The following table covers 12 crystals of space group R-3. Their band gap, formation energy and volume per atom are not measured values but results of r2SCAN calculations that I carried out with the unnamed code.

| crystal | band gap (eV) | formation energy (eV/atom) | volume per atom (Å³) |
|---|---|---|---|
| TaV6N7 | 0.00 | −1.1654 | 9.038 |
| TeSO6 | 1.96 | −0.6156 | 9.470 |
| TaNb6N7 | 0.00 | −1.1187 | 10.768 |
| La2AlInO6 | 4.91 | −3.1648 | 12.451 |
| Lu6AlGaO12 | 4.62 | −3.5680 | 12.544 |
| SrTiO3 | 4.13 | −3.3323 | 13.225 |
| Ca2LaRuO6 | 1.16 | −2.6189 | 14.028 |
| Sr2LaRuO6 | 1.10 | −2.6253 | 14.780 |
| Ba2LaRuO6 | 1.01 | −2.6537 | 15.688 |
| NbGaF6 | 3.58 | −2.9287 | 22.645 |
| PdPt3Te8 | 0.00 | −0.2769 | 24.546 |
| Th3Au4 | 0.00 | −0.7300 | 24.693 |

Crystals with a larger band gap mostly have a lower formation energy. TeSO6 does not fit this tendency: its band gap is larger than that of TaV6N7 (1.96 eV against 0.00 eV), yet its formation energy is higher (−0.6156 eV/atom against −1.1654 eV/atom). Each step down the group in Ca2LaRuO6 1.16 eV, Sr2LaRuO6 1.10 eV, Ba2LaRuO6 1.01 eV brings a decrease in band gap. Taking the 7 crystals that contain oxygen as a group, I obtain a mean band gap of 2.70 eV, against 0.72 eV for all other entries.